Values of entropy at 298 K and lattice parameter b in crystals of space group Cm that contain sulfur

Here we report calculated entropy at 298 K and lattice parameter b for 11 crystals of space group Cm that contain sulfur. All values come from PBEsol calculations run in VASP.

```
crystal     entropy at 298 K (J/(K·mol of atoms))  b (Å)
Zn3CdS4                                     31.50  3.859
Na2In2SeS3                                  34.57  3.845
Cd4SeS3                                     38.26  4.174
Na2In2Se3S                                  38.40  3.932
Cd4TeS3                                     39.73  4.250
Cd2SeS                                      39.99  4.218
Cd4Se3S                                     41.70  4.264
CdHg3S4                                     42.09  4.160
Y2Tl2TeS3                                   42.16  4.062
Cd4Te3S                                     45.43  4.477
Y2Tl2Te3S                                   47.28  4.261
```

Broadly, where the lattice parameter b is larger, the entropy at 298 K is higher too. Cd4TeS3 and Y2Tl2TeS3 run against this pattern. Cd4TeS3 has the larger lattice parameter b (4.250 Å vs. 4.062 Å), and still its entropy at 298 K, 39.73 J/(K·mol of atoms), is lower than the 42.16 J/(K·mol of atoms) found for Y2Tl2TeS3. Cd2SeS and CdHg3S4 form a further exception. At 4.218 Å, Cd2SeS has a larger lattice parameter b than CdHg3S4, which reaches 4.160 Å. Its entropy at 298 K, however, is lower than that of CdHg3S4, with 39.99 J/(K·mol of atoms) against 42.09 J/(K·mol of atoms). Y2Tl2Te3S has the highest entropy at 298 K in the table, at 47.28 J/(K·mol of atoms), and Zn3CdS4 has the lowest entropy at 298 K, at 31.50 J/(K·mol of atoms).